**Computed band gap and density for crystals of space group I4_122**

The table below holds the band gap and density of 6 crystals of space group I4_122. All values were calculated with r2SCAN in the unnamed plane-wave code.

```
crystal   band gap (eV)  density (g/cm³)
CdP2               0.99             4.30
MnCuO2             0.00             5.55
ZnAs2              0.71             5.55
CdAs2              0.62             5.71
NiCuO2             0.00             6.29
Ta8Ni3Pt           0.00            15.73
```

The density and the band gap tend to move in opposite directions across the table. The tendency does not hold for CdAs2 and MnCuO2: the density of CdAs2 is higher (5.71 g/cm³ against 5.55 g/cm³), but its band gap, 0.62 eV, is larger than that of MnCuO2, 0.00 eV.